# Films that contain lithium and their calculated surface energy, work function and density of states near the Fermi level

For 6 films that contain lithium we calculated the surface energy, work function and density of states near the Fermi level with PBE, using VASP 6.6.1, and the results are collected in the table below.

| crystal | crystal structure | film | surface energy (J/m²) | work function (eV) | DOS within 0.2 eV of the Fermi level (states/eV per atom) |
|---|---|---|---|---|---|
| Li3Al2(0001) | R-3m | 18.8 Å | 1.9 | 4.23 | 0.39 |
| LiHfGa(11-20) | P-6m2 | 4.4 Å | 1.2 | 3.48 | 1.16 |
| LiZrTa(10-10) | P6_3/mmc | 8.2 Å | 1.3 | 3.48 | 0.90 |
| Li9Al4(110) | P-1 | 4.3 Å | 0.8 | 2.97 | 0.44 |
| Li2Zn(11-20) | R3m | 5.7 Å | 0.5 | 2.93 | 0.40 |
| Li2F(11-20) | CdI2 type | 5.8 Å | 0.4 | 2.53 | 0.16 |

The work function and the surface energy broadly rise together: a larger work function usually comes with a higher surface energy. At one end of the range sits Li3Al2(0001), whose work function is 4.23 eV, and at the other end sits Li2F(11-20), with 2.53 eV.